Density and mean nearest-neighbour distance of crystals of three elements

We calculated the density and mean nearest-neighbour distance of 6 crystals of three elements with r2SCAN+rVV10, running the calculations in the unnamed code. The table gathers the results. One column needs no calculation at all: the mean atomic mass comes straight from the formula.

```
crystal	structure	density (g/cm³)	mean atomic mass (u)	mean nearest-neighbour distance (Å)
Ti2BC	P2_1/m	4.70	30	2.013
CoNi2O4	spinel	5.96	34	1.914
TaVO5	Cmmm	4.35	45	1.824
MoSO	P4/nmm	5.75	48	2.246
Al4Pt3Ir	R3	12.86	111	2.564
W4Te5Se3	Cm	9.32	134	2.611
```

As a rough rule, crystals with a higher density also tend to have a larger mean nearest-neighbour distance. The trend breaks for CoNi2O4 and Ti2BC: CoNi2O4 has a higher density (5.96 g/cm³, against 4.70 g/cm³ for Ti2BC), but the mean nearest-neighbour distance of CoNi2O4 is smaller, at 1.914 Å against 2.013 Å. Scanning the mean nearest-neighbour distance column, you will find the largest value for W4Te5Se3, at 2.611 Å, and the smallest for TaVO5, at 1.824 Å.